For 10 point defects in crystals that contain germanium, the maximum atomic spin moment and gap between filled and empty levels were calculated with HSE06. The program used was VASP. The table below shows the results. All structures had first been relaxed with r2SCAN. The properties were then calculated with another method.

| crystal | crystal structure | defect | max. spin moment of an atom (μB) | gap between filled and empty levels (eV) |
|---|---|---|---|---|
| InGeSbTe4 | – | Cd-doped, sheet, cell of 28 atoms | 0.1 | 0.000 |
| GeSnO4 | I-4m2 | In-doped, cell of 30 atoms | 0.2 | 0.000 |
| SiGeN2O | Cc | 25% Ga | 0.2 | 0.000 |
| ZnGeN2 | R-3m | Zn vacancy, cell of 27 atoms | 0.1 | 0.000 |
| GeNi2O4 | spinel | P-doped, cell of 56 atoms | 1.7 | 0.595 |
| GeTe | R3m | Ti-doped, cell of 32 atoms | 1.6 | 0.781 |
| SiGeSn2O8 | Immm | P-doped, cell of 24 atoms | 0.4 | 1.484 |
| CaGe2O5 | P-1 | B-doped, cell of 32 atoms | 0.5 | 2.269 |
| MgZnGeO4 | Imma | Cu-doped, cell of 28 atoms | 0.8 | 2.846 |
| MgGeO3 | R-3 | Cu-doped, cell of 40 atoms | 0.8 | 3.200 |

Crystals with a larger gap between filled and empty levels mostly have a larger maximum atomic spin moment as well. This is a tendency, not a strict rule. B-doped CaGe2O5 and P-doped GeNi2O4 do not follow this tendency. B-doped CaGe2O5 has the larger gap between filled and empty levels (2.269 eV against 0.595 eV), but its maximum atomic spin moment is smaller (0.5 μB against 1.7 μB).